## Films with (001) faces, calculated density of states near the Fermi level, work function and surface energy

Calculated values of density of states near the Fermi level, work function and surface energy for 10 films with (001) faces follow. Method: PBEsol. Program: VASP.

```
crystal        crystal structure    film  DOS within 0.2 eV of the Fermi level (states/eV per atom)  work function (eV)  surface energy (J/m²)
ZrVP(001)                   Pnma  11.7 Å                                                        0.7                3.89                  2.513
Zr2N(001)                 rutile   8.2 Å                                                        0.9                3.12                  2.459
Au4Pd(001)                  C2/m   6.0 Å                                                        0.4                5.05                  1.237
Nb4GaSe8(001)              F-43m  15.5 Å                                                        0.4                4.88                  0.400
CoS2(001)                   Pa-3   8.1 Å                                                        0.5                4.87                  0.543
Ti3Nb2N5(001)               Immm  22.8 Å                                                        0.5                3.54                  2.796
FeGe(001)                  P2_13   6.9 Å                                                        0.9                4.50                  1.686
Ti2FeS4(001)                C2/m  15.2 Å                                                        0.5                5.04                  1.702
Mn2Fe3(001)                 C2/m   4.4 Å                                                        1.3                3.97                  3.086
HfSi(001)                   Pnma   5.2 Å                                                        0.9                4.22                  2.568
```

Of these crystals, Au4Pd(001) has the largest work function, at 5.05 eV, and Zr2N(001) the smallest work function, at 3.12 eV. Crystals with a higher surface energy mostly have a smaller work function. Mn2Fe3(001) and Zr2N(001) run against the tendency. Mn2Fe3(001) has the higher surface energy, 3.086 J/m² against 2.459 J/m², yet the larger work function, 3.97 eV against 3.12 eV.